## Debye temperature, maximum zone-centre phonon frequency without LO shift, elastic constant C33 and minimum optical phonon frequency of crystals that contain yttrium

Here are 14 crystals that contain yttrium, each with its Debye temperature, maximum zone-centre phonon frequency without LO shift, elastic constant C33 and minimum optical phonon frequency. The numbers come from calculations with r2SCAN, run in the unnamed plane-wave code.

| crystal | structure | elastic Debye temperature (K) | max. phonon at Γ, no LO shift (cm⁻¹) | C33 (GPa) | min. optical phonon at Γ (cm⁻¹) |
|---|---|---|---|---|---|
| YGaO3 | R32 | 503.5 | 649.6 | 227 | 129.54 |
| Y2S3 | P-3m1 | 243.7 | 308.5 | 82 | 91.40 |
| YInO3 | R32 | 450.6 | 592.6 | 203 | 138.03 |
| YSc2N3 | I4/mmm | 776.5 | 604.2 | 378 | 85.57 |
| Y2O3 | P-3m1 | 429.0 | 503.0 | 183 | 140.60 |
| YAlN2 | P4/mmm | 770.4 | 627.7 | 364 | -324.92 |
| YScN2 | P4/mmm | 735.4 | 538.1 | 372 | -136.46 |
| YAg2B2C | I4/mmm | 388.8 | 1451.0 | 251 | 56.04 |
| YIn2N3 | P-3m1 | 501.8 | 580.5 | 331 | 101.19 |
| YGa2N3 | P-3m1 | 531.8 | 636.8 | 421 | -135.83 |
| YInN2 | P4/mmm | 549.4 | 478.7 | 302 | 119.30 |
| YGaN2 | P4/mmm | 609.7 | 568.4 | 312 | -282.50 |
| YSc2InAs4 | I4/mmm | 345.7 | 231.4 | 156 | 26.35 |
| Y2InN3 | P-3m1 | 527.8 | 576.6 | 324 | 96.42 |

- Look down the table, and a pattern appears. A higher elastic constant C33 generally goes with a higher Debye temperature.
- The tendency does not hold for YIn2N3 and YInN2. Of the two, YIn2N3 has the higher elastic constant C33, at 331 GPa compared with 302 GPa. But its Debye temperature of 501.8 K is lower than the 549.4 K of YInN2.
- Moving one element down its group yields the series YAlN2 364 GPa, YGaN2 312 GPa, YInN2 302 GPa. The elastic constant C33 goes down every time.
- The mean elastic constant C33 comes to 350 GPa for the 8 crystals that contain nitrogen. It comes to 184 GPa for all the others.

In the table, a negative frequency stands for an imaginary one. An imaginary frequency means the structure is not stable in this form.